We calculate the mean nearest-neighbour distance, surface energy and work function of 11 films that contain silicon with PBE, using the unnamed code, and collect the values in the table below.

```
crystal,crystal structure,film,mean nearest-neighbour distance (Å),surface energy (J/m²),work function (eV)
ZnSiBi2(11-20),R3m,9.0 Å,2.683,0.302,4.180
SiGe2Pb3C6(10-10),P31m,10.4 Å,2.000,0.994,4.729
LaZnNiSi(100),Cmmm,10.4 Å,2.551,1.081,3.591
CoPtSi4(11-20),R-3m,7.8 Å,2.349,1.345,5.009
PtSi2SnC2(010),Imm2,8.1 Å,1.982,1.437,4.967
CoNi2Si6(100),I4/mmm,5.7 Å,2.318,1.499,4.924
CaZrSi2(010),Amm2,8.2 Å,2.640,1.503,3.617
Ni2Si(110),antifluorite,16.9 Å,2.283,1.543,4.835
Ta3SiGe5(001),C2,6.8 Å,2.662,1.715,4.327
ZrTaIr2Si2(100),Pmn2_1,5.8 Å,2.486,2.600,4.540
TiCoSi(10-10),P-62m,20.9 Å,2.410,2.805,3.907
```

The work function does not follow the surface energy in any clear way here.